For 10 sheets that contain tellurium, the table gives the layer spacing and energy above the bulk. The values come from calculations with PET-OMat-S+D3(BJ), carried out in UPET 0.3.1.

```json
[
  {"crystal": "ScAsTeSe2", "form": "3 layers", "layer spacing (Å)": 9.34, "energy above the bulk (J/m²)": 0.771},
  {"crystal": "WTeSe", "form": "4 layers", "layer spacing (Å)": 6.63, "energy above the bulk (J/m²)": 0.645},
  {"crystal": "WMoTeSe3", "form": "2 layers", "layer spacing (Å)": 6.60, "energy above the bulk (J/m²)": 0.595},
  {"crystal": "Bi4Te5Se", "form": "2 layers", "layer spacing (Å)": 10.07, "energy above the bulk (J/m²)": 0.419},
  {"crystal": "Bi2Te3", "form": "2 layers", "layer spacing (Å)": 10.20, "energy above the bulk (J/m²)": 0.415},
  {"crystal": "InSbTe2Se", "form": "2 layers", "layer spacing (Å)": 9.39, "energy above the bulk (J/m²)": 0.415},
  {"crystal": "Bi2Sb2Te2Se3S", "form": "2 layers", "layer spacing (Å)": 9.64, "energy above the bulk (J/m²)": 0.368},
  {"crystal": "Ga2TeS", "form": "2 layers", "layer spacing (Å)": 7.97, "energy above the bulk (J/m²)": 0.309},
  {"crystal": "Ga5InTe6", "form": "2 layers", "layer spacing (Å)": 8.30, "energy above the bulk (J/m²)": 0.308},
  {"crystal": "GaTeCl", "form": "3 layers", "layer spacing (Å)": 7.17, "energy above the bulk (J/m²)": 0.255}
]
```

At 0.771 J/m², the energy above the bulk of ScAsTeSe2 is the highest in the table. At the other end stands GaTeCl, with 0.255 J/m². No clear trend links the layer spacing to the energy above the bulk here. The 3 crystals that contain gallium have a mean energy above the bulk of 0.291 J/m². The others average 0.518 J/m².